Values of mean nearest-neighbour distance and surface energy are given for 6 films with (11-20) faces. All were calculated with PET-OMAD-S+D3(BJ) in UPET.

```
crystal,crystal structure,film,mean nearest-neighbour distance (Å),surface energy (J/m²)
K4ZnAs2(11-20),R-3m,5.7 Å,2.75,0.4
Zn4CdTe2Se3(11-20),R3m,4.2 Å,2.44,0.5
In2S3(11-20),R-3,9.7 Å,2.46,0.7
Mg5SeS4(11-20),R3m,8.1 Å,2.39,0.8
Al5AsP4(11-20),R3m,3.9 Å,2.31,1.1
B3SbAs2(11-20),P3m1,7.0 Å,2.05,1.8
```

Crystals with a larger mean nearest-neighbour distance tend to have a lower surface energy. The tendency does not hold in every case. Compare In2S3(11-20) and Zn4CdTe2Se3(11-20): the former has the larger mean nearest-neighbour distance (2.46 Å against 2.44 Å), but its surface energy is higher (0.7 J/m² against 0.5 J/m²). Averaged over the 3 crystals that contain arsenic, the surface energy is 1.1 J/m². Over the others it is 0.7 J/m².